Here we look at 17 crystals that contain palladium. Their Poisson's ratio and transverse speed of sound were calculated with PET-OMat-S, using UPET 0.3.1, and are collected in the table.

```
crystal                Poisson's ratio  transverse speed of sound (km/s)
Fe3Pd4Pt (Pmmm)                  0.292                             2.447
CoNiPd2 (Pmmm)                   0.294                             2.693
PdIrSi2 (Pmc2_1)                 0.304                             2.830
Pd3Ru (Cu3Au type)               0.314                             2.543
HfPdBi (I4mm)                    0.395                             1.260
In8CoCuPd2 (I4/mmm)              0.350                             1.703
PdIrGe2 (P2_1/c)                 0.318                             2.312
NiCu2Ag2PdSn2 (Pm)               0.389                             1.640
MnNiPdPt (Pmmm)                  0.294                             2.438
Fe2CoPd3 (Amm2)                  0.354                             2.158
InPdSn (P3m1)                    0.343                             1.625
MnCoCu5Pd (Pmm2)                 0.335                             2.392
TiFePd (Imma)                    0.316                             2.818
Pd3Sn7 (Im-3m)                   0.441                             1.039
FeNiPdRh (Pmmm)                  0.276                             2.863
ScPdSb (half-Heusler)            0.291                             2.657
CuAgPd2 (C2/m)                   0.348                             2.089
```

The Poisson's ratio ranges from 0.276 for FeNiPdRh up to 0.441 for Pd3Sn7. On the whole, the Poisson's ratio decreases as the transverse speed of sound increases. A case that runs against it is TiFePd, whose transverse speed of sound of 2.818 km/s exceeds the 2.447 km/s of Fe3Pd4Pt, while its Poisson's ratio of 0.316 is higher than the value for Fe3Pd4Pt, 0.292. If we separate the 3 crystals that contain tin from the rest, the mean Poisson's ratio is 0.391 for the first group and 0.320 for the second.

These results do not settle whether each crystal can be made, and a few of them exist only on paper.